### Summary of calculated outward shift of the neighbours and maximum gap near the Fermi level in point defects in crystals that contain potassium

Below are 7 point defects in crystals that contain potassium with their outward shift of the neighbours and maximum gap near the Fermi level, each calculated with LDA using VASP.

```
crystal,crystal structure,defect,mean outward shift of neighbours (Å),max. gap near the Fermi level (eV)
KLaTi2O6,P4/mmm,"O vacancy (site 2 of 3), cell of 39 atoms",0.23,2.248
CsKO,half-Heusler,"K-on-Cs antisite, cell of 48 atoms",-0.18,1.738
RbKSn2O3,R-3m,"K-on-Rb antisite, cell of 28 atoms",-0.07,0.858
K2Se,antifluorite,"Se vacancy, cell of 23 atoms",0.08,1.431
KMgSb,P4/nmm,"Sb vacancy, cell of 23 atoms",-0.10,0.576
RbKIBr,R3m,"Br-on-I antisite, cell of 28 atoms",-0.12,3.677
K2TaNbO6,P4/mmm,"O vacancy (next to 2 Ta), cell of 29 atoms",0.15,1.835
```

Of all the crystals listed, the O vacancy in KLaTi2O6 has the largest outward shift of the neighbours (0.23 Å) and the K-on-Cs antisite in CsKO the smallest (-0.18 Å). Knowing the outward shift of the neighbours of a crystal here tells you little about its maximum gap near the Fermi level.